# Calculated electronic permittivity, density and mean nearest-neighbour distance for crystals that contain oxygen

Scope: 12 crystals that contain oxygen. Quantities: electronic permittivity, density and mean nearest-neighbour distance. All were calculated with PBEsol in VASP.

```
crystal    structure  electronic relative permittivity  density (g/cm³)  mean nearest-neighbour distance (Å)
LuAlO3      P6_3/mmc                             3.901             7.35                                 1.93
BaZr2PbO6       I4mm                             5.534             7.08                                 2.18
ScAlIn2O6         R3                             4.494             5.83                                 1.99
RbKTc2O8         I-4                             2.777             3.51                                 1.90
CsPH2O4       P2_1/m                             2.457             3.32                                 1.47
LuAlO3          P3m1                             3.906             7.28                                 1.93
Zr2TiSiO8       Cmm2                             5.510             4.94                                 1.89
Mg2SiGeO6         R3                             3.398             4.38                                 1.85
Y2AlGaO6         R-3                             4.419             5.86                                 1.96
YNbO4           P2/c                             4.987             5.66                                 1.97
Zr3TiO8         Immm                             5.764             5.13                                 2.02
TiSn3O8        I-42m                             5.720             6.69                                 1.97
```

The trend is positive. Crystals whose electronic permittivity is higher usually show a larger mean nearest-neighbour distance. Zr2TiSiO8 and Y2AlGaO6 go against this. Zr2TiSiO8 has the higher electronic permittivity (5.510 against 4.419), yet its mean nearest-neighbour distance is smaller: 1.89 Å against 1.96 Å. Mean electronic permittivity: 5.665 for the 3 crystals that contain titanium, 3.986 for the rest.